The mean nearest-neighbour distance and density given here for 17 crystals of two elements are computed values. They come from LDA calculations carried out with VASP. The mean atomic mass is not a calculated result. It follows directly from the chemical formula.

```
crystal             mean atomic mass (u)  mean nearest-neighbour distance (Å)  density (g/cm³)
GeO2 (C2)                           34.9                                 1.76            2.967
MgSc7 (P-6m2)                       42.4                                 3.11            3.148
Si2Ge (P3m1)                        42.9                                 2.36            3.478
GaP (R-3m)                          50.3                                 2.27            4.247
AlNi3 (Cu3Au type)                  50.8                                 2.46            7.971
AgO (P2_1/c)                        61.9                                 2.02            8.089
Fe2As (P4/nmm)                      62.2                                 2.31            8.751
Ti2Cd (I4/mmm)                      69.4                                 2.77            6.771
ZnSe (NiAs type)                    72.2                                 2.62            6.649
NbAs (I4_1md)                       83.9                                 2.59            8.246
ZrSe (NiAs type)                    85.1                                 2.71            7.445
PdSe2 (CdI2 type)                   88.1                                 2.50            7.794
CoSn (P6/mmm)                       88.8                                 2.56            9.228
AgSe (rock salt)                    93.4                                 2.68            8.093
PdTe2 (CdI2 type)                  120.5                                 2.68            8.522
Hf5Nb3 (Pm)                        146.4                                 2.78           12.493
InBi (Pmmn)                        161.9                                 3.08            9.534
```

Crystals with a higher mean atomic mass tend to have a higher density. The trend is not strict. An example against the trend is PdSe2. Its mean atomic mass of 88.1 u exceeds the 62.2 u of Fe2As. Its density of 7.794 g/cm³ is nonetheless lower than that of Fe2As, which is 8.751 g/cm³. The volume per atom is 18.8 Å³ in PdSe2 and 11.8 Å³ in Fe2As. This explains why PdSe2 is the less dense of the two despite its heavier atoms. Density is the ratio of mean atomic mass to volume per atom, and the volume term dominates here. The tendency also fails for ZnSe compared with AlNi3. The mean atomic mass is 72.2 u for ZnSe and 50.8 u for AlNi3, so ZnSe has the higher mean atomic mass. The density is 6.649 g/cm³ for ZnSe and 7.971 g/cm³ for AlNi3, so that of ZnSe is lower. Density is mean atomic mass divided by volume per atom. The atoms of ZnSe are heavier on average than those of AlNi3. The volume per atom, however, is 18.0 Å³ compared with 10.6 Å³. This is why ZnSe has the lower density. Of all crystals listed, Hf5Nb3 has the highest density (12.493 g/cm³). GeO2 has the lowest density (2.967 g/cm³).